The Debye temperature, lattice parameter a and shear modulus of 11 crystals with the rock-salt structure that contain oxygen were calculated with r2SCAN in VASP, and the results are collected in the following table.

| crystal | elastic Debye temperature (K) | a (Å) | shear modulus (GPa) |
|---|---|---|---|
| MgO | 966 | 4.195 | 138.1 |
| YO | 518 | 4.796 | 88.9 |
| CeO | 422 | 4.964 | 84.6 |
| CaO | 678 | 4.806 | 82.1 |
| ZnO | 500 | 4.276 | 71.2 |
| LaO | 388 | 5.143 | 68.2 |
| EuO | 353 | 5.037 | 63.2 |
| SrO | 444 | 5.169 | 60.2 |
| CuO | 386 | 4.192 | 41.2 |
| PbO | 252 | 5.219 | 40.6 |
| SnO | 253 | 5.058 | 25.1 |

MgO and SnO mark the two ends of the shear modulus range, at 138.1 GPa and 25.1 GPa respectively. Shear modulus and Debye temperature are positively correlated in this set: crystals whose shear modulus is higher mostly have a higher Debye temperature. The trend does not hold for CeO and ZnO. Although the shear modulus of CeO, 84.6 GPa, is higher than that of ZnO, 71.2 GPa, the Debye temperature of CeO (422 K) is lower than that of ZnO (500 K). Likewise, LaO combines a higher shear modulus than SrO (68.2 GPa versus 60.2 GPa) with a lower Debye temperature (388 K versus 444 K). The shear modulus decreases steadily along the series MgO 138.1 GPa, CaO 82.1 GPa, SrO 60.2 GPa, which descends one group of the periodic table.